The table holds calculated maximum atomic spin moment and gap between filled and empty levels. It covers 8 point defects in crystals that contain nitrogen. The method is vdW-DF-cx, and the program is SIESTA. Before these calculations, all structures had been relaxed with PBEsol.

```
crystal    crystal structure                                                            defect  max. spin moment of an atom (μB)  gap between filled and empty levels (eV)
ScAl2GaN4                 Pm  C-doped, +3% biaxial strain in the (010) plane, cell of 32 atoms                              0.49                                      0.54
SiGeSnN4                  Pm                                                           12.5% C                              0.57                                      0.43
Ge3Sn3N8                  R3                                         C-doped, cell of 28 atoms                              0.54                                      0.39
Si3N4                 P6_3/m                                         C-doped, cell of 28 atoms                              0.52                                      0.14
GaN                 wurtzite                                      Ga vacancy, cell of 35 atoms                              0.56                                      0.03
NaLi3H8N4                I-4                        Li vacancy (4-fold site), cell of 31 atoms                              0.14                                      0.00
AlN                 wurtzite                                        Sn-doped, cell of 48 atoms                              0.21                                      0.00
KLiSnN2                P-4m2                                        Ga-doped, cell of 30 atoms                              0.15                                      0.00
```

Crystals with a larger gap between filled and empty levels mostly have a larger maximum atomic spin moment as well. Compare C-doped ScAl2GaN4 with the Ga vacancy in GaN. The gap between filled and empty levels of C-doped ScAl2GaN4, 0.54 eV, is larger than the 0.03 eV of the Ga vacancy in GaN. The maximum atomic spin moment of C-doped ScAl2GaN4, 0.49 μB, is smaller than the 0.56 μB of the Ga vacancy in GaN. This goes against the tendency.